# Calculated density, degree of spin polarisation near the Fermi level and formation energy of crystals that contain nickel

Calculations with optB88-vdW in SIESTA gave density, degree of spin polarisation near the Fermi level and formation energy for 11 crystals that contain nickel. The results are listed below.

```
crystal            density (g/cm³)  degree of spin polarisation (%)  formation energy (eV/atom)
Co2NiRu (P4/mmm)               9.9                                3                        0.14
Ni2SBr2O (Pmm2)                4.9                               15                       −0.73
CoNiRu2 (Cm)                  10.7                               19                        0.13
Ni2SCl2O (Pmm2)                4.0                               33                       −0.81
MnCo2Ni (P4/mmm)               8.9                               37                        0.01
CoNiCu2 (Cm)                   9.0                               63                        0.09
CoNi2Sn (Heusler)              9.2                               64                        0.08
CoNi (R-3m)                    9.0                               72                        0.01
CoNiCu (Imm2)                  9.0                               74                        0.09
Co2NiCu (P4/mmm)               8.9                               76                        0.12
CoNiPd2 (Cm)                  10.4                               77                        0.06
```

The degree of spin polarisation near the Fermi level is highest for CoNiPd2 (77 %) and lowest for Co2NiRu (3 %). In this table, the density does not follow the degree of spin polarisation near the Fermi level in any clear way.